Calculated values of distance to the site's neighbours and change in volume per atom for rhodium-doped crystals

We calculated the distance to the site's neighbours and change in volume per atom of 17 rhodium-doped crystals with MACE-MPA-0, running MACE 0.3.16, and the values are set out in the table below.

| crystal | crystal structure | defect | mean distance to neighbours (Å) | change in volume (%) |
|---|---|---|---|---|
| SiN2 | Pa-3 | Rh-doped, cell of 48 atoms | 2.00 | 0.95 |
| SrTiO3 | I4/mcm | Rh-doped, cell of 40 atoms | 2.02 | 0.35 |
| LiNbO3 | R3c | Rh-doped, cell of 70 atoms | 2.08 | -0.28 |
| Sr4PtO6 | R-3c | Rh-doped, cell of 44 atoms | 2.10 | -0.43 |
| ZrO2 | P2_1/c | Rh-doped, cell of 24 atoms | 2.20 | -0.90 |
| SnS2 | I4_1/amd | Rh-doped, cell of 24 atoms | 2.40 | -1.33 |
| CoSi2 | fluorite | Rh-doped, cell of 24 atoms | 2.41 | 1.12 |
| SnS | Pnma | Rh-doped, cell of 32 atoms | 2.41 | -4.36 |
| TaCo2 | cubic Laves | Rh-doped, cell of 24 atoms | 2.46 | 1.41 |
| RuAs2 | Pnnm | Rh-doped, cell of 24 atoms | 2.49 | 0.17 |
| Co | fcc | Rh-doped, cell of 27 atoms | 2.54 | 1.64 |
| MnCo2Sn | Heusler | Rh-doped, cell of 32 atoms | 2.65 | 1.18 |
| Mo | bcc | Rh-doped, cell of 32 atoms | 2.75 | -0.21 |
| Al4CoNiPt2 | Amm2 | Rh-doped, +1.5% biaxial strain in the (001) plane, cell of 32 atoms | 2.77 | 0.47 |
| GeTe | R3m | Rh-doped, cell of 32 atoms | 2.83 | -2.82 |
| Nb | bcc | Rh-doped, cell of 32 atoms | 2.83 | -0.99 |
| Ti | hcp | Rh-doped, cell of 36 atoms | 2.90 | -0.67 |

No clear relation between the distance to the site's neighbours and the change in volume per atom appeared in this table. For the 4 crystals that contain oxygen, the mean distance to the site's neighbours was 2.10 Å. For the rest of the table it was 2.57 Å. The distance to the site's neighbours ranged from 2.00 Å for Rh-doped SiN2 to 2.90 Å for Rh-doped Ti. The distance to the site's neighbours of Rh-doped SnS2, 2.40 Å, lay close to that of Rh-doped SnS, 2.41 Å. Their change in volume per atom, on the other hand, was clearly different: -1.33 % against -4.36 %.